For 6 crystals that contain lead, we collect here the band gap and effective hole mass as obtained from SCAN calculations carried out in VASP 6.6.1. All calculations start from crystal structures that were first relaxed with PBEsol. Note that the mean atomic mass is determined by the composition, not by the calculations.

\begin{tabular}{lrrrr}
\hline
crystal & structure & band gap (eV) & mean atomic mass (u) & hole mass (mₑ) \\
\hline
SiGePb2O8 & Pm & 0.393 & 53.6 & 3.170 \\
Ba2TiPbO6 & P4/mmm & 0.935 & 62.6 & 1.262 \\
VPb2AsO6 & Amm2 & 1.325 & 63.6 & 0.557 \\
HfTiPb2O6 & P4/mmm & 2.023 & 73.7 & 0.454 \\
La2PbS4 & I-42d & 2.479 & 87.6 & 0.876 \\
HfTiPb2O6 & I4mm & 2.614 & 73.7 & 0.526 \\
\hline
\end{tabular}

On the whole, the mean atomic mass is higher where the band gap is larger, although the trend is not strict. An example of an exception is provided by HfTiPb2O6 (I4mm) and La2PbS4. The band gap is larger for HfTiPb2O6 (I4mm) (2.614 eV) than for La2PbS4 (2.479 eV), but the mean atomic mass is lower for HfTiPb2O6 (I4mm), at 73.7 u against 87.6 u.